Point defects in crystals that contain selenium: maximum atomic spin moment, distance to the site's neighbours and change in volume per atom

We begin with a table of 8 point defects in crystals that contain selenium and their maximum atomic spin moment, distance to the site's neighbours and change in volume per atom. The values come from calculations with r2SCAN, carried out in VASP 6.6.1.

\begin{tabular}{lrrrrr}
\hline
crystal & crystal structure & defect & max. spin moment of an atom (μB) & mean distance to neighbours (Å) & change in volume (\%) \\
\hline
NaCrSe2 & R-3m & Ca-doped, cell of 28 atoms & 3.298 & 2.932 & 0.93 \\
Mg2TeSe & Pmn2\_1 & Sb-doped, cell of 32 atoms & 0.274 & 2.807 & 0.00 \\
Al2Se3 & R3 & Sb-doped, cell of 40 atoms & 0.075 & 2.642 & 2.18 \\
Cr2CdSe4 & spinel & Ti-doped, cell of 28 atoms & 3.206 & 2.607 & 0.88 \\
Sn4Se3S5 & R3m & Al-doped, cell of 24 atoms & 0.178 & 2.530 & -2.30 \\
Mg2SeS & P-4m2 & P-doped, cell of 32 atoms & 0.300 & 2.527 & -0.16 \\
GaCuSe2 & I-42d & Ru-doped, cell of 32 atoms & 0.812 & 2.401 & -0.43 \\
Rb2Pd3Se4 & Fddd & Fe-doped, cell of 36 atoms & 2.166 & 2.392 & -0.59 \\
\hline
\end{tabular}

The distance to the site's neighbours of Ca-doped NaCrSe2, 2.932 Å, is the largest in the table, while that of Fe-doped Rb2Pd3Se4, 2.392 Å, is the smallest. There is a tendency in the table for the distance to the site's neighbours to be larger where the change in volume per atom is larger. The tendency is not without exceptions. Compare Ru-doped GaCuSe2 with Al-doped Sn4Se3S5: the change in volume per atom of Ru-doped GaCuSe2, -0.43 %, is larger than the -2.30 % of Al-doped Sn4Se3S5, and yet the distance to the site's neighbours of Ru-doped GaCuSe2, 2.401 Å, is smaller than that of Al-doped Sn4Se3S5, 2.530 Å.